## A comparison of minimum direct gap and effective hole mass in crystals of three elements

Calculations with PBE+SOC in GPAW 26.7.0 provided the minimum direct gap and effective hole mass of 11 crystals of three elements, which are presented in the following table. The geometries were taken from an earlier relaxation with PBEsol. It should be added that the mean atomic mass follows from the formula alone and is not an outcome of the calculations.

<table>
<tr><th>crystal</th><th>structure</th><th>minimum direct gap (eV)</th><th>mean atomic mass (u)</th><th>hole mass (mₑ)</th></tr>
<tr><td>Zn3Te2Se</td><td>P3m1</td><td>0.371</td><td>88.4</td><td>0.142</td></tr>
<tr><td>Ga2AsP</td><td>R3m</td><td>0.975</td><td>61.3</td><td>0.144</td></tr>
<tr><td>Al3SbAs2</td><td>P3m1</td><td>0.493</td><td>58.8</td><td>0.206</td></tr>
<tr><td>Al2AsP</td><td>R3m</td><td>2.136</td><td>40.0</td><td>0.297</td></tr>
<tr><td>Hf2SN2</td><td>P6_3/mmc</td><td>1.881</td><td>83.4</td><td>0.434</td></tr>
<tr><td>Zr2SN2</td><td>P6_3/mmc</td><td>1.633</td><td>48.5</td><td>0.463</td></tr>
<tr><td>ZrSnC2</td><td>P-4m2</td><td>0.665</td><td>58.5</td><td>0.564</td></tr>
<tr><td>TiPtGe</td><td>half-Heusler</td><td>1.605</td><td>105.2</td><td>0.652</td></tr>
<tr><td>Cu4BrCl3</td><td>P3m1</td><td>0.635</td><td>55.1</td><td>0.761</td></tr>
<tr><td>CsAuSe</td><td>Cmcm</td><td>1.867</td><td>136.3</td><td>0.791</td></tr>
<tr><td>BaPCl</td><td>Cc</td><td>0.742</td><td>67.9</td><td>1.133</td></tr>
</table>

No clear relation between minimum direct gap and effective hole mass is apparent in this table. Among the crystals in the table, BaPCl has the largest effective hole mass, at 1.133 mₑ, and Zn3Te2Se has the smallest effective hole mass, at 0.142 mₑ.